**Computed Debye temperature, lattice parameter a and Poisson's ratio for a set of crystals with the Heusler structure that contain nickel**

Values of Debye temperature, lattice parameter a and Poisson's ratio are given for 12 crystals with the Heusler structure that contain nickel. They were obtained from PET-OMat-S calculations run in UPET.

| crystal | elastic Debye temperature (K) | a (Å) | Poisson's ratio |
|---|---|---|---|
| ZnNi2Pb | 167.36 | 6.194 | 0.431 |
| In2NiAg | 168.09 | 6.615 | 0.409 |
| InNi2Sn | 218.08 | 6.319 | 0.400 |
| AlNi2Ge | 335.22 | 5.807 | 0.381 |
| Al2NiAg | 323.67 | 6.090 | 0.374 |
| MgNi2Sb | 300.02 | 6.172 | 0.355 |
| TiAlNi2 | 446.58 | 5.886 | 0.334 |
| ScInNi2 | 339.74 | 6.271 | 0.326 |
| Al2NiCu | 445.72 | 5.851 | 0.323 |
| Al2CoNi | 482.96 | 5.748 | 0.321 |
| MgNi2Sn | 341.57 | 6.165 | 0.319 |
| Al2NiRu | 494.50 | 5.890 | 0.297 |

Crystals with a higher Debye temperature tend to have a lower Poisson's ratio. An exception is AlNi2Ge: its Debye temperature is higher than that of MgNi2Sb (335.22 K against 300.02 K), yet its Poisson's ratio is higher (0.381 against 0.355). Al2NiRu has the highest Debye temperature in the table, 494.50 K. The lowest is that of ZnNi2Pb, 167.36 K.